## Worked example on crystals that contain selenium: mean nearest-neighbour distance and density

In the table, 8 crystals that contain selenium appear with their mean nearest-neighbour distance and density. Each value was calculated with SevenNet-0 in SevenNet 0.13.0.

```
crystal               mean nearest-neighbour distance (Å)  density (g/cm³)
Na2Li2SeO (R3m)                                    2.3160             2.49
TiSe (Pnma)                                        2.5486             5.98
Nb2Se3 (P2_1/m)                                    2.5953             6.71
Cs2Ni2PdSe4 (C2/m)                                 2.6629             5.21
Mg5Te3Se2 (Cm)                                     2.6856             3.53
CdPtSe2 (P-3m1)                                    2.8380             7.19
RbLuSe2 (R-3m)                                     2.9979             5.78
KNaSe (half-Heusler)                               3.1889             2.35
```

In this table, the density and the mean nearest-neighbour distance showed no clear relation to each other.